Defect formation energy and maximum shift of a host atom computed for a set of point defects in crystals that contain ruthenium

The table lists the defect formation energy and maximum shift of a host atom of 13 point defects in crystals that contain ruthenium, calculated with PET-OMAD-S in UPET.

```
crystal   crystal structure                                                               defect  defect formation energy (eV)  max. shift of a host atom (Å)
Ir2RuWO8               Cmmm                                     C interstitial, cell of 25 atoms                           3.1                          0.932
RuBiO3                  R3c                                  Bi-on-Ru antisite, cell of 30 atoms                           0.4                          0.426
Ru                      hcp                                    Ru interstitial, cell of 37 atoms                          11.3                          0.365
RuO2               P4_2/mnm  Ru vacancy, +1% biaxial strain in the (001) plane, cell of 23 atoms                           3.2                          0.242
Nb2PtRu              P4/mmm                                  Ru-on-Nb antisite, cell of 32 atoms                           0.1                          0.194
NiRuSiGe               P2_1                                         Ge vacancy, cell of 31 atoms                           1.5                          0.193
TiTaRu2              P4/mmm                                         Ta vacancy, cell of 31 atoms                           1.2                          0.098
Al4CuRu                I422                                     H interstitial, cell of 25 atoms                           0.3                          0.083
TiRu              CsCl type                                         Ti vacancy, cell of 31 atoms                           3.5                          0.077
Al2CuRu                Amm2           Ru vacancy (next to 8 Al, 1 Cu and 5 Ru), cell of 23 atoms                           1.9                          0.068
PdRuSi4                R-3m                                  Pd-on-Ru antisite, cell of 24 atoms                           0.1                          0.049
Ti5Ru4W              P4/mmm                                          W vacancy, cell of 39 atoms                           1.8                          0.046
PtRu3            Cu3Au type                                         Pt vacancy, cell of 31 atoms                           3.4                          0.038
```

The maximum shift of a host atom showed no clear dependence on defect formation energy across the table. Of all entries, the maximum shift of a host atom of the C interstitial in Ir2RuWO8 was largest (0.932 Å), and that of the Pt vacancy in PtRu3 was smallest (0.038 Å). Of the entries, 3 contain oxygen. Their mean maximum shift of a host atom was 0.533 Å, compared with 0.121 Å for the others. The defects were neutral, and their energies were for atoms exchanged with the pure elements.